For this exercise we computed the minimum direct gaps of 9 crystals that contain hafnium with LDA, using ABINIT 10.8.3, and collected the results in the following table. The structures entering these calculations come from an earlier relaxation with PBE+D3(BJ). Only the mean atomic mass stands apart here, as it is obtained from the formula and not from the calculations.

```
crystal    structure  minimum direct gap (eV)  mean atomic mass (u)
ZrHfSe2S2         Cm                     0.35                    82
HfSnSe2S2       P3m1                     1.19                    87
HfSeS           P3m1                     1.45                    97
Hf5SeS9         P3m1                     1.21                    84
HfS2            Pa-3                     0.52                    81
HfCl4           P2/c                     3.82                    64
ZrHfS4          P2/m                     0.78                    66
HfS2       CdI2 type                     1.65                    81
ZrHf2S6          R-3                     1.35                    71
```

As for the minimum direct gap, the two ends of the range are marked by HfCl4 with 3.82 eV and by ZrHfSe2S2 with 0.35 eV. Knowing the minimum direct gap of a crystal here tells you little about its mean atomic mass, since the two show no clear connection.